### Calculated values of effective hole mass, effective electron mass and minimum direct gap across crystals with the wurtzite structure

Below we give the effective hole mass, effective electron mass and minimum direct gap for 7 crystals with the wurtzite structure, as calculated with PW91 in FLEUR. The crystal structures come from a prior relaxation with PBEsol. We derive the mean atomic mass from each formula, independently of the calculations.

```
crystal	hole mass (mₑ)	mean atomic mass (u)	electron mass (mₑ)	minimum direct gap (eV)
GaP	0.264	50.3	0.18	1.37
CdS	0.341	72.2	0.13	1.19
CuI	0.463	95.2	0.15	1.31
ZnO	0.464	40.7	0.15	0.84
AlN	0.674	20.5	0.30	4.21
CuCl	0.914	49.5	0.23	0.71
BeO	1.050	12.5	0.60	7.67
```

With 0.60 mₑ, BeO reaches the largest effective electron mass of the set. CdS marks the other end with 0.13 mₑ. A larger effective electron mass mostly goes with a lower mean atomic mass in this set. The trend does not hold for GaP and ZnO. Although the effective electron mass of GaP is larger (0.18 mₑ against 0.15 mₑ), its mean atomic mass is higher (50.3 u against 40.7 u).